Calculated volume per atom, product of resistivity and mean free path and Drude plasma energy for crystals of space group Cmcm

The table lists volume per atom, product of resistivity and mean free path and Drude plasma energy for 6 crystals of space group Cmcm. All values were calculated with PBE in VASP.

```
crystal  volume per atom (Å³)  resistivity × mean free path (×10⁻¹⁶ Ω m²)  Drude plasma energy (eV)
BaGe                   33.874                                      55.474                       2.0
CaGe                   25.132                                      26.688                       3.1
ScGe                   19.339                                      15.849                       3.8
TiSi2                  14.344                                      24.605                       3.1
Ru2Re                  14.117                                       6.810                       6.4
FeB                     8.020                                       6.566                       5.1
```

BaGe has the largest volume per atom in the table, 33.874 Å³. FeB has the smallest volume per atom, 8.020 Å³. Product of resistivity and mean free path and volume per atom go together, as a rule. A larger product of resistivity and mean free path mostly comes with a larger volume per atom. TiSi2 breaks the tendency. With 24.605 ×10⁻¹⁶ Ω m², its product of resistivity and mean free path is larger than the 15.849 ×10⁻¹⁶ Ω m² of ScGe. Its volume per atom of 14.344 Å³ is smaller than the 19.339 Å³ of ScGe.